For 6 films that contain boron, the table lists the ionisation energy and electron affinity as computed with LDA. I ran all calculations in VASP. The structures used here had been relaxed beforehand with r2SCAN, a different method.

```
crystal           crystal structure    film  ionisation energy (eV)  electron affinity (eV)
BSbO4(110)                 I4_1/amd   4.4 Å                     8.3                    6.80
BAs(110)                zinc blende  11.8 Å                     5.4                    5.26
B3AsP2(11-20)                  P3m1   9.8 Å                     5.6                    5.25
Al3InBAs5(11-20)                R3m   5.9 Å                     4.9                    4.78
B2PN(11-20)                     R3m   5.8 Å                     5.6                    4.46
CaPdBN(100)                  P4/nmm   9.3 Å                     3.5                    3.43
```

- At the upper end of the ionisation energy values lies BSbO4(110) with 8.3 eV. At the lower end lies CaPdBN(100) with 3.5 eV.
- Crystals with a larger electron affinity tend to have a higher ionisation energy as well.
- An exception: BAs(110) has a larger electron affinity than B2PN(11-20) (5.26 eV against 4.46 eV), yet its ionisation energy of 5.4 eV is lower than the 5.6 eV of B2PN(11-20).